# Calculated mean nearest-neighbour distance and surface energy of films that contain gallium

Here are 10 films that contain gallium, each with its mean nearest-neighbour distance and surface energy as calculated with CHGNet 0.3.0 in the chgnet package.

```json
[
  {"crystal": "GaAl3N4(100)", "crystal structure": "Pmn2_1", "film": "6.3 Å", "mean nearest-neighbour distance (Å)": 1.84, "surface energy (J/m²)": 1.5},
  {"crystal": "GaAlN2(11-20)", "crystal structure": "R3m", "film": "6.3 Å", "mean nearest-neighbour distance (Å)": 1.85, "surface energy (J/m²)": 1.3},
  {"crystal": "GaN(10-10)", "crystal structure": "wurtzite", "film": "5.6 Å", "mean nearest-neighbour distance (Å)": 1.88, "surface energy (J/m²)": 1.0},
  {"crystal": "ScAlGaN3(110)", "crystal structure": "I4mm", "film": "4.3 Å", "mean nearest-neighbour distance (Å)": 2.02, "surface energy (J/m²)": 0.4},
  {"crystal": "AlGa2AsP2(100)", "crystal structure": "I-4m2", "film": "5.9 Å", "mean nearest-neighbour distance (Å)": 2.36, "surface energy (J/m²)": 0.4},
  {"crystal": "GaCuSe2(110)", "crystal structure": "I-42d", "film": "10.0 Å", "mean nearest-neighbour distance (Å)": 2.39, "surface energy (J/m²)": 0.2},
  {"crystal": "AlGa4As4P(010)", "crystal structure": "Cm", "film": "6.0 Å", "mean nearest-neighbour distance (Å)": 2.41, "surface energy (J/m²)": 0.3},
  {"crystal": "GaP(001)", "crystal structure": "rock salt", "film": "5.1 Å", "mean nearest-neighbour distance (Å)": 2.46, "surface energy (J/m²)": 0.1},
  {"crystal": "LiGaTe2(110)", "crystal structure": "I-42d", "film": "9.1 Å", "mean nearest-neighbour distance (Å)": 2.61, "surface energy (J/m²)": 0.2},
  {"crystal": "MnGa(110)", "crystal structure": "P4/mmm", "film": "5.8 Å", "mean nearest-neighbour distance (Å)": 2.63, "surface energy (J/m²)": 0.8}
]
```

The surface energy mostly goes down as the mean nearest-neighbour distance goes up. MnGa(110) and GaCuSe2(110) run the other way. The mean nearest-neighbour distance of MnGa(110), at 2.63 Å, is larger than the 2.39 Å of GaCuSe2(110), yet the surface energy of MnGa(110) is higher, at 0.8 J/m² against 0.2 J/m². In the table, 4 crystals contain nitrogen. Their mean surface energy is 1.1 J/m², compared with 0.3 J/m² for the rest. Of all entries, GaAl3N4(100) has the highest surface energy (1.5 J/m²) and GaP(001) the lowest surface energy (0.1 J/m²).